Calculated values of the elastic constant C11, volume per atom and elastic constant C12 are reported here for 7 crystals that contain silver. All calculations were carried out in SIESTA at the PBEsol level.

```
crystal    structure  C11 (GPa)  volume per atom (Å³)  C12 (GPa)
NiCuAgBi       F-43m      114.0                  16.6        112
Li2AgSb      Heusler       50.8                  16.9         52
LaAg3          Fm-3m       90.4                  21.7         79
ScAg3C         Pm-3m      217.4                  16.0         90
Ag2Se          Pn-3m       40.4                  30.5         41
AgPt3     Cu3Au type      290.2                  15.3        209
LiAg2          P-3m1      137.1                  16.0         65
```

Where the elastic constant C11 is higher, the volume per atom is mostly smaller. One exception is given by LaAg3, whose elastic constant C11 (90.4 GPa) is higher than that of Li2AgSb (50.8 GPa) while its volume per atom (21.7 Å³) is larger than that of Li2AgSb (16.9 Å³). The smallest volume per atom was calculated for AgPt3 and the largest for Ag2Se, with values of 15.3 Å³ and 30.5 Å³ respectively.